The table lists 10 crystals of space group Pmm2. For each one it gives the transverse speed of sound, shear modulus and product of resistivity and mean free path. All values were calculated with PBEsol in the unnamed plane-wave code.

```
crystal  transverse speed of sound (km/s)  shear modulus (GPa)  resistivity × mean free path (×10⁻¹⁶ Ω m²)
NbVN2                                 5.7                242.2                                        50.4
NbVCN                                 5.0                179.2                                         9.0
TiWC2                                 3.7                138.2                                         8.5
NiPtMo2                               3.1                126.8                                         8.9
WMoSiGe                               3.2                107.4                                        19.4
NiIrSi2                               3.1                101.0                                        14.7
AgPtMo2                               2.7                100.3                                        12.4
TaWSiC                                2.8                 97.4                                        14.7
NbWSiC                                3.1                 91.9                                        13.6
In2CuAg                               1.3                 15.4                                        10.9
```

In2CuAg has the lowest shear modulus of all entries. NbVN2 has the highest shear modulus. Crystals with a higher transverse speed of sound tend to have a higher shear modulus as well. Not all crystals follow it. NbWSiC has a higher transverse speed of sound than AgPtMo2, 3.1 km/s versus 2.7 km/s. Its shear modulus, however, is lower: 91.9 GPa versus 100.3 GPa. Take the 3 crystals that contain niobium. On average, their shear modulus is 171.1 GPa. The other crystals average 98.1 GPa.